**Crystals that contain oxygen: computed transverse speed of sound, volume per atom and shear modulus**

MACE-MPA-0 calculations with MACE were performed for 13 crystals that contain oxygen, and the resulting transverse speed of sound, volume per atom and shear modulus are given in the table.

| crystal | transverse speed of sound (km/s) | volume per atom (Å³) | shear modulus (GPa) |
|---|---|---|---|
| LaRuBi2O6 (R3) | 1.446 | 15.4 | 17 |
| SrHfO2 (R3m) | 1.824 | 17.9 | 23 |
| Mg2ZnCuO4 (Amm2) | 2.632 | 12.7 | 27 |
| Ga2CdO4 (I-4) | 2.366 | 15.1 | 28 |
| MgTiO3 (C2/c) | 3.623 | 12.9 | 41 |
| MgSc2Al2CdO8 (Pm) | 3.617 | 11.6 | 55 |
| GeC3O8 (C2) | 4.382 | 9.4 | 67 |
| TiNbO4 (P2_1) | 3.575 | 10.7 | 68 |
| HfTiNb2O8 (Cmm2) | 3.450 | 12.1 | 74 |
| Ba3HfSn2O9 (Cmmm) | 3.440 | 14.7 | 87 |
| Ba2TiSnO6 (P4/mmm) | 3.730 | 13.8 | 90 |
| La3Al2FeO9 (Cmmm) | 4.087 | 11.5 | 108 |
| K2TaAsO6 (Fm-3m) | 4.513 | 11.9 | 123 |

A larger volume per atom is generally accompanied by a lower transverse speed of sound, although the trend is not strict. This tendency is not followed by Ba2TiSnO6 and TiNbO4. Although the volume per atom of Ba2TiSnO6 is larger (13.8 Å³ against 10.7 Å³), its transverse speed of sound of 3.730 km/s is higher than the 3.575 km/s of TiNbO4. A further exception was found for MgTiO3 and HfTiNb2O8. The larger volume per atom was obtained for MgTiO3 (12.9 Å³ against 12.1 Å³), yet its transverse speed of sound (3.623 km/s) is higher than that of HfTiNb2O8 (3.450 km/s). The largest volume per atom is found for SrHfO2 (17.9 Å³), the smallest for GeC3O8 (9.4 Å³). The 3 crystals that contain hafnium show a mean volume per atom of 14.9 Å³, compared with 12.5 Å³ for the remaining ones.